## Results for oxygen vacancies: maximum shift of a host atom, outward shift of the neighbours and gap between filled and empty levels

Below are 9 oxygen vacancies with their maximum shift of a host atom, outward shift of the neighbours and gap between filled and empty levels. All values were calculated with PBE using GPAW.

| crystal | crystal structure | defect | max. shift of a host atom (Å) | mean outward shift of neighbours (Å) | gap between filled and empty levels (eV) |
|---|---|---|---|---|---|
| SiGeO4 | C222_1 | O vacancy (site 2 of 2), cell of 23 atoms | 0.57 | −0.3 | 4.282 |
| Si2GeO6 | C2 | O vacancy (site 2 of 3), cell of 35 atoms | 0.57 | −0.3 | 4.104 |
| Ge2N2O | Cmc2_1 | O vacancy, cell of 29 atoms | 0.29 | −0.3 | 2.383 |
| AlInCu2O4 | P2/m | O vacancy (next to 1 Al and 1 Cu), −0.8% biaxial strain in the (001) plane, cell of 31 atoms | 0.44 | 0.0 | 1.548 |
| GeSnO4 | Cmmm | O vacancy (next to 2 Ge and 1 Sn), cell of 23 atoms | 0.76 | −0.2 | 1.496 |
| Hf2GeSnO8 | Cmm2 | O vacancy (site 3 of 4), cell of 23 atoms | 0.40 | −0.1 | 1.318 |
| YTaO4 | P2/c | O vacancy (3-fold site), cell of 23 atoms | 0.21 | −0.1 | 1.023 |
| MgGeO3 | Cm | O vacancy (site 3 of 6), cell of 29 atoms | 0.30 | 0.0 | 0.946 |
| ZrTiPb2O6 | Amm2 | O vacancy (next to 2 Ti), cell of 29 atoms | 0.25 | 0.2 | 0.798 |

- On the whole, a larger outward shift of the neighbours goes along with a smaller gap between filled and empty levels in this table.
- Compare the O vacancy in AlInCu2O4 with the O vacancy in Hf2GeSnO8. Although the outward shift of the neighbours of the O vacancy in AlInCu2O4 is larger (0.0 Å against −0.1 Å), its gap between filled and empty levels is larger, at 1.548 eV against 1.318 eV.
- On average, the gap between filled and empty levels is 2.421 eV for the 6 crystals that contain germanium and 1.123 eV for the rest.
- At 4.282 eV, the gap between filled and empty levels of the O vacancy in SiGeO4 is the largest gap between filled and empty levels here. The smallest gap between filled and empty levels is that of the O vacancy in ZrTiPb2O6, at 0.798 eV.